The table lists the volume per atom, band gap and density of 14 crystals of three elements, calculated with r2SCAN in VASP 6.6.1.

| crystal | structure | volume per atom (Å³) | band gap (eV) | density (g/cm³) |
|---|---|---|---|---|
| RbKH2 | P4/mmm | 25.0 | 3.25 | 2.11 |
| Al2PN | Pmc2_1 | 14.7 | 1.00 | 2.79 |
| Mg8Se5S3 | R3m | 24.8 | 3.35 | 2.87 |
| CsNaSe | half-Heusler | 40.7 | 1.96 | 3.20 |
| ScCuS2 | I-42d | 20.9 | 1.30 | 3.43 |
| MgCr2O4 | I4_1/amd | 10.4 | 2.44 | 4.41 |
| Si4Ge7Sn3 | R3m | 24.4 | 0.00 | 4.74 |
| CaSnSe2 | P4/mmm | 26.8 | 0.00 | 4.90 |
| Si5PbC6 | P31m | 11.4 | 2.38 | 5.10 |
| SnPb3Te4 | Pm-3m | 34.3 | 0.29 | 7.58 |
| TlNi2Se2 | I4/mmm | 20.1 | 0.00 | 7.92 |
| SmGa3Pt | I-4m2 | 19.2 | 0.00 | 9.61 |
| AlPtMo6 | P-4m2 | 15.4 | 0.00 | 10.77 |
| Ta5MoN6 | Pmm2 | 10.7 | 0.00 | 14.02 |

The band gap mostly decreases as the density increases, so a higher density usually means a smaller band gap. MgCr2O4 and Al2PN run against this tendency. MgCr2O4 has the higher density of the two (4.41 g/cm³ against 2.79 g/cm³), yet its band gap is larger (2.44 eV against 1.00 eV).